## Computed maximum gap near the Fermi level and distance to the site's neighbours: point defects in crystals that contain boron

For 6 point defects in crystals that contain boron, the maximum gap near the Fermi level and distance to the site's neighbours were calculated with GFN1-xTB. The calculations were run in tblite 0.8.0, and the results are collected in the table.

| crystal | crystal structure | defect | max. gap near the Fermi level (eV) | mean distance to neighbours (Å) |
|---|---|---|---|---|
| GaB5As6 | Pmm2 | Zn-doped, cell of 24 atoms | 0.2 | 2.3268 |
| GaB4P2N3 | R3m | Zn-doped, cell of 40 atoms | 0.8 | 2.0098 |
| GaB4P5 | Cm | Si-doped, cell of 30 atoms | 0.9 | 2.0210 |
| B2AsN | P-4m2 | 25% S | 1.3 | 1.9206 |
| B3P2N | Cmc2_1 | S-doped, cell of 48 atoms | 1.5 | 1.8880 |
| BN | wurtzite | P-doped, cell of 48 atoms | 8.0 | 1.7998 |

A tendency can be seen for the maximum gap near the Fermi level to be smaller in crystals whose distance to the site's neighbours is larger. Si-doped GaB4P5 and Zn-doped GaB4P2N3 go against this. Although the distance to the site's neighbours of Si-doped GaB4P5 (2.0210 Å) is larger than that of Zn-doped GaB4P2N3 (2.0098 Å), a larger maximum gap near the Fermi level is obtained for Si-doped GaB4P5: 0.9 eV against 0.8 eV.